Here are the calculated band gaps for 7 crystals of space group R3m that contain nitrogen, obtained with LDA in Quantum ESPRESSO 7.5. These values rest on structures relaxed with PBEsol. The mean atomic mass column comes from the formula, not from the calculations.

| crystal | mean atomic mass (u) | band gap (eV) |
|---|---|---|
| Pt3Sn2IN | 137.65 | 0.000 |
| ZnGeN2 | 41.51 | 0.000 |
| ZnSnN2 | 53.03 | 0.000 |
| ZnSiN2 | 30.37 | 0.804 |
| HfSi2N4 | 41.53 | 2.315 |
| Sc4GaN5 | 31.96 | 2.429 |
| GaBN2 | 27.14 | 2.849 |

The mean band gap is 0.268 eV for the 3 crystals that contain zinc and 1.898 eV for the remainder. Crystals with a larger band gap mostly have a lower mean atomic mass, though not without exceptions. An exception is HfSi2N4: its band gap is larger than that of ZnGeN2 (2.315 eV against 0.000 eV), yet its mean atomic mass is higher (41.53 u against 41.51 u).